For 11 crystals of three elements, the effective electron mass and minimum direct gap were calculated with PBE using CP2K 2026.2 and are given below. All calculations start from structures relaxed with PBE+D3(BJ). Unlike the other columns, the mean atomic mass requires no calculation beyond the formula.

| crystal | structure | electron mass (mₑ) | mean atomic mass (u) | minimum direct gap (eV) |
|---|---|---|---|---|
| YAlO3 | P3m1 | 0.4 | 32.8 | 3.06 |
| TaAsF8 | Cmmm | 3.0 | 40.8 | 2.86 |
| ZrTe2O8 | P-3m1 | 0.6 | 43.1 | 2.75 |
| ZnSiO3 | C2/m | 0.4 | 28.3 | 2.75 |
| HfSnS4 | P3m1 | 0.5 | 70.9 | 1.76 |
| W4TeSe7 | P3m1 | 0.5 | 118.0 | 1.19 |
| Sn5SeS9 | P3m1 | 0.4 | 64.1 | 1.13 |
| Sn3Se2S4 | P-3m1 | 0.3 | 71.4 | 1.12 |
| WMoTe4 | P-6m2 | 0.4 | 131.7 | 0.98 |
| HfPtS4 | P2/m | 0.4 | 83.6 | 0.94 |
| TiSn2S6 | P-3m1 | 1.0 | 53.1 | 0.56 |

Crystals with a larger minimum direct gap mostly have a lower mean atomic mass. W4TeSe7 and TiSn2S6 run against this tendency. The minimum direct gap is 1.19 eV for W4TeSe7 and 0.56 eV for TiSn2S6, but the mean atomic mass of W4TeSe7, 118.0 u, is higher than that of TiSn2S6, 53.1 u. Of the crystals listed, YAlO3 has the largest minimum direct gap (3.06 eV) and TiSn2S6 the smallest (0.56 eV).